### Formation energy, density and volume per atom for a set of crystals of four elements

For 7 crystals of four elements, formation energy, density and volume per atom were computed at the PET-OMat-S level using UPET 0.3.1 and are summarized in the table. Mean atomic mass is determined by the formula and was not computed.

| crystal | formation energy (eV/atom) | density (g/cm³) | volume per atom (Å³) | mean atomic mass (u) |
|---|---|---|---|---|
| Al3CoNiCu (P4mm) | -0.50 | 5.905 | 12.284 | 43.7 |
| Ti2Ni2Si3Ge (Pm) | -0.41 | 5.455 | 14.080 | 46.3 |
| FeCo8Se4S4 (I4/mmm) | -0.32 | 6.280 | 15.111 | 57.1 |
| MnAlInCu (P4mm) | -0.04 | 7.128 | 15.160 | 65.1 |
| ZnIn2Se2S2 (Cmm2) | -0.62 | 4.622 | 26.535 | 73.9 |
| In4AsPN2 (Pm) | 0.10 | 5.679 | 21.680 | 74.1 |
| Pb4Te2SeS (Fmmm) | -0.47 | 7.764 | 31.949 | 149.4 |

Pb4Te2SeS has the largest volume per atom in the table (31.949 Å³), and Al3CoNiCu has the smallest volume per atom (12.284 Å³). The data show a general trend of mean atomic mass rising with volume per atom. Compared with In4AsPN2, ZnIn2Se2S2 has a larger volume per atom (26.535 Å³ against 21.680 Å³), while its mean atomic mass is lower (73.9 u against 74.1 u). For the subset of 3 crystals that contain sulfur, the mean volume per atom is 24.532 Å³. For the remaining crystals it is 15.801 Å³. These calculations do not establish whether all of these crystals can be synthesised. Some are known only as computed structures.